# Density of states near the Fermi level and mean nearest-neighbour distance for a set of films with (0001) faces that contain copper

For 6 films with (0001) faces that contain copper, the table gives the density of states near the Fermi level and mean nearest-neighbour distance as calculated with r2SCAN. The calculations were run in the unnamed plane-wave code.

```
crystal         crystal structure                     film  DOS within 0.2 eV of the Fermi level (states/eV per atom)  mean nearest-neighbour distance (Å)
InCu3O2(0001)                R-3m                   16.2 Å                                                        0.0                               1.9255
Cu3Sn(0001)              P6_3/mmc                    8.4 Å                                                        0.3                               2.6001
Cu3Ge(0001)              P6_3/mmc                   12.5 Å                                                        0.3                               2.5585
Cu(0001)                      hcp                    4.1 Å                                                        0.3                               2.5086
Cu2Sn2Sb(0001)                  –  13 Å, Sb at the surface                                                        0.4                               2.6647
Cu2Sn3(0001)                    –  13 Å, Sn at the surface                                                        0.5                               2.6307
```

The density of states near the Fermi level ranges from 0.0 states/eV per atom for InCu3O2(0001) to 0.5 states/eV per atom for Cu2Sn3(0001). As a rule, a larger mean nearest-neighbour distance goes with a higher density of states near the Fermi level in this table, with some exceptions. Cu2Sn2Sb(0001) and Cu2Sn3(0001) go against this. The mean nearest-neighbour distance of Cu2Sn2Sb(0001) is larger (2.6647 Å against 2.6307 Å), but its density of states near the Fermi level is lower than that of Cu2Sn3(0001) (0.4 states/eV per atom against 0.5 states/eV per atom). On average, the density of states near the Fermi level is 0.4 states/eV per atom for the 3 crystals that contain tin and 0.2 states/eV per atom for the remaining ones.